Calculated density, minimum direct gap, volume per atom and formation energy of crystals that contain lead

The following values of density, minimum direct gap, volume per atom and formation energy were computed for 17 crystals that contain lead. All calculations were performed with PBE in Quantum ESPRESSO 7.5.

```
crystal        structure  density (g/cm³)  minimum direct gap (eV)  volume per atom (Å³)  formation energy (eV/atom)
BaSr2Hf4PbO12     I4/mmm             8.17                    3.685                 14.48                      -3.150
La2HfPbO6            R-3             7.60                    2.756                 16.60                      -2.879
BaTi2PbO6           Pmm2             6.33                    2.690                 14.07                      -2.711
PbF2                Pnma             8.04                    4.590                 16.88                      -2.364
TaAlPb2O6         P4/mmm             9.50                    1.621                 12.56                      -2.186
HfPbSO2           P4/mmm             8.43                    1.568                 17.71                      -1.972
HfSnPb2O6            R3m             9.26                    2.985                 14.48                      -1.926
TiSnPb2O6          Fm-3m             8.49                    2.557                 13.24                      -1.785
BaSrSnPbO6          P3m1             5.58                    1.664                 19.25                      -1.752
BaPbSO               R3m             6.54                    1.966                 24.93                      -1.506
SnPbO3              P4mm             8.70                    1.733                 14.28                      -1.345
CsPbIBr2          P4/mmm             4.49                    1.552                 46.32                      -1.307
GePbCl4             R-3m             4.37                    3.126                 26.72                      -0.922
Ca2PbP2            P-4m2             4.32                    0.622                 26.86                      -0.696
ZnPb2SeS2           P3m1             6.81                    0.883                 25.33                      -0.482
GePb2Se3           P-3m1             7.30                    0.256                 27.44                      -0.430
SnPb2Te4            Ama2             6.63                    0.629                 37.34                      -0.238
```

At one end of the range lies CsPbIBr2, whose volume per atom of 46.32 Å³ is the largest in the table. At the other end lies TaAlPb2O6, with 12.56 Å³. The volume per atom and the formation energy are seen to rise together in most cases, so that crystals with a larger volume per atom tend to show a higher formation energy. If La2HfPbO6 is compared with TiSnPb2O6, the tendency is seen to be reversed. The volume per atom of La2HfPbO6 (16.60 Å³) is larger than that of TiSnPb2O6 (13.24 Å³), whereas its formation energy (-2.879 eV/atom) is lower than that of TiSnPb2O6 (-1.785 eV/atom). For the 10 crystals that contain oxygen, the volume per atom averages 16.16 Å³. The remaining crystals average 29.56 Å³. A similar volume per atom does not guarantee a similar formation energy. For BaTi2PbO6 and SnPbO3, the volume per atom is 14.07 Å³ and 14.28 Å³, but the formation energy is -2.711 eV/atom and -1.345 eV/atom.

Calculations of this kind do not show whether all of these crystals can be made, and some of them exist only on paper.